Outward shift of the neighbours, defect formation energy and maximum shift of a host atom of point defects in crystals that contain nickel

For 10 point defects in crystals that contain nickel, I computed the outward shift of the neighbours, defect formation energy and maximum shift of a host atom with VASP 6.6.1 at the PBE level, and the results are collected in the following table.

```json
[
  {"crystal": "Ni2B", "crystal structure": "I4/mcm", "defect": "Ni-on-B antisite, cell of 24 atoms", "mean outward shift of neighbours (Å)": 0.100, "defect formation energy (eV)": 2.846, "max. shift of a host atom (Å)": 0.141},
  {"crystal": "InNi2SbO6", "crystal structure": "R3", "defect": "Sb-on-Ni antisite (site 2 of 2), cell of 40 atoms", "mean outward shift of neighbours (Å)": 0.093, "defect formation energy (eV)": 1.120, "max. shift of a host atom (Å)": 0.238},
  {"crystal": "InNi4Sb", "crystal structure": "P-6m2", "defect": "In-on-Sb antisite, cell of 36 atoms", "mean outward shift of neighbours (Å)": 0.031, "defect formation energy (eV)": 0.212, "max. shift of a host atom (Å)": 0.079},
  {"crystal": "CoNi2RuSi8", "crystal structure": "P4/mmm", "defect": "Ni vacancy, cell of 23 atoms", "mean outward shift of neighbours (Å)": -0.023, "defect formation energy (eV)": 2.156, "max. shift of a host atom (Å)": 0.276},
  {"crystal": "Ti2NiPtSi2", "crystal structure": "Pmc2_1", "defect": "Ti vacancy (next to 4 Ni, 2 Pt, 5 Si and 4 Ti), cell of 23 atoms", "mean outward shift of neighbours (Å)": -0.024, "defect formation energy (eV)": 3.228, "max. shift of a host atom (Å)": 0.157},
  {"crystal": "NiPt3Si4", "crystal structure": "I4mm", "defect": "Pt vacancy (10-fold site), cell of 31 atoms", "mean outward shift of neighbours (Å)": -0.063, "defect formation energy (eV)": 2.469, "max. shift of a host atom (Å)": 0.214},
  {"crystal": "Ni3Sn", "crystal structure": "P6_3/mmc", "defect": "Ni-on-Sn antisite, cell of 24 atoms", "mean outward shift of neighbours (Å)": -0.071, "defect formation energy (eV)": 0.683, "max. shift of a host atom (Å)": 0.083},
  {"crystal": "NiSi", "crystal structure": "P2_13", "defect": "Ni vacancy, cell of 31 atoms", "mean outward shift of neighbours (Å)": -0.080, "defect formation energy (eV)": 0.256, "max. shift of a host atom (Å)": 0.148},
  {"crystal": "NiRuSi2", "crystal structure": "Pmn2_1", "defect": "Ru vacancy, cell of 31 atoms", "mean outward shift of neighbours (Å)": -0.106, "defect formation energy (eV)": 2.733, "max. shift of a host atom (Å)": 0.174},
  {"crystal": "Li2Mg4NiPt", "crystal structure": "R-3m", "defect": "Li vacancy, cell of 31 atoms", "mean outward shift of neighbours (Å)": -0.113, "defect formation energy (eV)": 0.497, "max. shift of a host atom (Å)": 0.142}
]
```

Sorting the crystals by outward shift of the neighbours does not bring their defect formation energies into any recognizable pattern.

The defect energies are for neutral defects, with atoms exchanged with the pure elements.